We compute the basal-plane lattice thermal conductivity at 300 K and electronic permittivity of 11 crystals that contain aluminium with PBEsol, using VASP, and collect the results in the table below.

```
crystal,basal-plane lattice thermal conductivity at 300 K (W/(m K)),electronic relative permittivity
Al2CdS4 (I-4),7,5.276
LiAlGeO4 (I-4),9,2.856
AlF3 (R-3c),16,1.980
Al2GaAs2P (I-4m2),32,10.261
Al2O3 (R-3c),34,3.266
Al4GaAs5 (I-4),40,10.221
Al5As3P2 (R3m),47,9.025
AlAs (wurtzite),58,9.537
Al2GaBN4 (I-4),73,5.126
ScAl2N3 (P3m1),109,5.537
GaAl3N4 (P3m1),182,4.838
```

The electronic permittivity and the basal-plane lattice thermal conductivity at 300 K show no clear relation in this table. Al2GaAs2P has the highest electronic permittivity in the table (10.261), and AlF3 has the lowest electronic permittivity (1.980). The 4 crystals that contain arsenic have a mean electronic permittivity of 9.761, and the remaining ones a mean electronic permittivity of 4.126.